For this report I calculated the lattice parameter c and formation energy of 6 crystals of space group P6_3/mcm that contain nitrogen, using MACE-MPA-0 in MACE 0.3.16, and the results are gathered in the table below.

| crystal | c (Å) | formation energy (eV/atom) |
|---|---|---|
| Ta5N6 | 10.3524 | −1.21 |
| Nb5N6 | 10.4839 | −1.09 |
| W5N6 | 10.6204 | −0.27 |
| Ca6GaN5 | 12.1947 | −0.85 |
| Sr6GaN5 | 13.0368 | −0.64 |
| Ba6GaN5 | 13.9668 | −0.45 |

Looking at the formation energy, the two ends of the range are W5N6 at −0.27 eV/atom and Ta5N6 at −1.21 eV/atom. On the whole, crystals with a larger lattice parameter c also have a higher formation energy, although the pattern is not perfect. Sr6GaN5 goes against this. Its lattice parameter c is larger than that of W5N6 (13.0368 Å against 10.6204 Å), yet its formation energy is lower (−0.64 eV/atom against −0.27 eV/atom). The series Ca6GaN5 −0.85 eV/atom, Sr6GaN5 −0.64 eV/atom, Ba6GaN5 −0.45 eV/atom replaces one element by the next one down the same group, and the formation energy increases every time. With nearly equal lattice parameter c, 10.4839 Å for Nb5N6 and 10.6204 Å for W5N6, the two crystals still have a clearly different formation energy, −1.09 eV/atom and −0.27 eV/atom.